Crystals that contain nickel: calculated Debye temperature and mean nearest-neighbour distance

The Debye temperature and mean nearest-neighbour distance of 12 crystals that contain nickel were obtained from PET-OMat-S calculations performed with UPET and are collected in the table.

| crystal | structure | elastic Debye temperature (K) | mean nearest-neighbour distance (Å) |
|---|---|---|---|
| NiAuS2 | R-3m | 243.36 | 2.303 |
| CrNiP2 | P-3m1 | 504.92 | 2.311 |
| Ni3IrSi4 | Cc | 424.79 | 2.315 |
| NiPt2IrSi4 | Pm | 374.94 | 2.394 |
| NiRuSiGe | P2_1 | 422.01 | 2.394 |
| AlNi2Cu2 | R-3m | 399.89 | 2.485 |
| TiNi4W | F-43m | 435.31 | 2.490 |
| Ni8W | I4/mmm | 437.31 | 2.508 |
| MnFe4Ni8PdPt2 | Fmm2 | 395.25 | 2.515 |
| Ni3PtW | Cm | 360.90 | 2.558 |
| Ta8Ni3Pt | Ibam | 298.43 | 2.564 |
| YAl3NiPd | P6_3/mmc | 437.39 | 2.651 |

The extremes of the mean nearest-neighbour distance are given by YAl3NiPd with 2.651 Å at the upper end and by NiAuS2 with 2.303 Å at the lower end. For the crystals listed, the Debye temperature does not follow the mean nearest-neighbour distance in any evident way. A pair with closely matching mean nearest-neighbour distances is formed by NiAuS2 (2.303 Å) and Ni3IrSi4 (2.315 Å). Their Debye temperatures are nevertheless clearly apart, at 243.36 K and 424.79 K.